**Results for films that contain oxygen: band gap, electron affinity and ionisation energy**

The band gap, electron affinity and ionisation energy of 17 films that contain oxygen were computed at the r2SCAN level with VASP. The table below collects the results. Structural relaxation had been done earlier with PBE, and those structures were used as input.

```
crystal        crystal structure                    film  band gap (eV)  electron affinity (eV)  ionisation energy (eV)
LiBiO3(11-20)               R-3c                   5.5 Å            0.7                    6.64                     7.4
GeSnO4(100)               Pmn2_1                   9.3 Å            0.8                    6.25                     7.0
NbGaO4(100)                 Cmmm                  13.1 Å            1.4                    6.19                     7.6
SnO2(001)                 rutile                   6.5 Å            1.1                    6.09                     7.2
V2Mn2O7(110)                C2/m                  15.3 Å            0.8                    5.04                     5.8
LiGaO2(110)               P4/mmm                   8.5 Å            1.3                    4.74                     6.0
Al4GeO8(001)                C2/m                  22.8 Å            2.5                    4.40                     6.9
ZnO(10-10)              wurtzite                   5.7 Å            1.7                    4.39                     6.1
TiO2(110)               I4_1/amd                   6.7 Å            2.6                    4.29                     6.8
TaNbO5(010)                   Cm                   9.6 Å            2.5                    4.03                     6.5
AlInO3(100)                 C2/m                  12.8 Å            3.0                    3.96                     7.0
MgPbO2(100)               P4/nmm                   9.6 Å            1.8                    3.34                     5.1
ZrHfO4(010)                 Pmmn                   7.2 Å            4.1                    2.19                     6.3
HfO2(010)                 P2_1/c                  10.4 Å            2.3                    1.55                     3.8
RbAlO2(010)               Pna2_1                  11.9 Å            3.4                    1.36                     4.8
ZrO2(010)                      –  8 Å, Zr at the surface            2.6                    1.28                     3.8
CsClO3(100)               Pmn2_1                  16.4 Å            5.8                    0.81                     6.6
```

The calculated band gap was largest for CsClO3(100) (5.8 eV) and smallest for LiBiO3(11-20) (0.7 eV). As a tendency, the electron affinity was smaller for crystals with a larger band gap. Against this tendency, the electron affinity of TiO2(110) (4.29 eV) was larger than that of HfO2(010) (1.55 eV), even though its band gap was larger (2.6 eV against 2.3 eV).